Results for crystals that contain oxygen: maximum zone-centre phonon frequency without LO shift and volume per atom

The table lists maximum zone-centre phonon frequency without LO shift and volume per atom for 9 crystals that contain oxygen, calculated with MACE-MPA-0+D3(BJ) in MACE.

```
crystal,structure,"max. phonon at Γ, no LO shift (cm⁻¹)",volume per atom (Å³)
Cu3AgO2,Cmce,618,13.927
BaSrPt2O6,P-6m2,592,14.974
ScPb2BiO6,P4/mmm,653,14.626
AgAuBr2O8,R3m,790,26.726
ScNbO4,P-4m2,632,10.633
HfZnAl2O6,P-3m1,832,11.223
NbAuSe2O7,Cmcm,828,14.331
Si4BiSb3O14,R-3m,701,10.736
BaTiO3,P4mm,521,13.038
```

Volume per atom ranges from 10.633 Å³ for ScNbO4 to 26.726 Å³ for AgAuBr2O8. In this set of crystals, volume per atom shows no clear dependence on maximum zone-centre phonon frequency without LO shift.